# Calculated density and band gap of crystals that contain potassium

The values below are calculated, not measured. They give the density and band gap of 7 crystals that contain potassium, from r2SCAN+rVV10 runs in the unnamed plane-wave code. The calculations do not give the mean atomic mass. We obtain it from the formula.

\begin{tabular}{lrrrr}
\hline
crystal & structure & mean atomic mass (u) & density (g/cm³) & band gap (eV) \\
\hline
K2NiF4 & I4/mmm & 30 & 3.447 & 2.5 \\
KBr & CsCl type & 60 & 3.244 & 4.8 \\
KI & rock salt & 83 & 3.206 & 4.6 \\
KF & CsCl type & 29 & 3.076 & 7.8 \\
KBr & rock salt & 60 & 2.820 & 5.0 \\
KF & P6\_3/mmc & 29 & 2.139 & 5.8 \\
KCl & rock salt & 37 & 2.040 & 5.8 \\
\hline
\end{tabular}

- The density is highest for K2NiF4 (3.447 g/cm³) and lowest for KCl (2.040 g/cm³).
- Crystals with a higher density mostly have a smaller band gap. There are exceptions.
- KF (P6_3/mmc) and KF (CsCl type) are a counterexample. With 3.076 g/cm³ against 2.139 g/cm³, KF (CsCl type) has the higher density. But its band gap is larger: 7.8 eV, against 5.8 eV for KF (P6_3/mmc).
- The series KCl 2.040 g/cm³, KBr (rock salt) 2.820 g/cm³, KI 3.206 g/cm³ replaces one element by heavier members of its group. The density rises each time.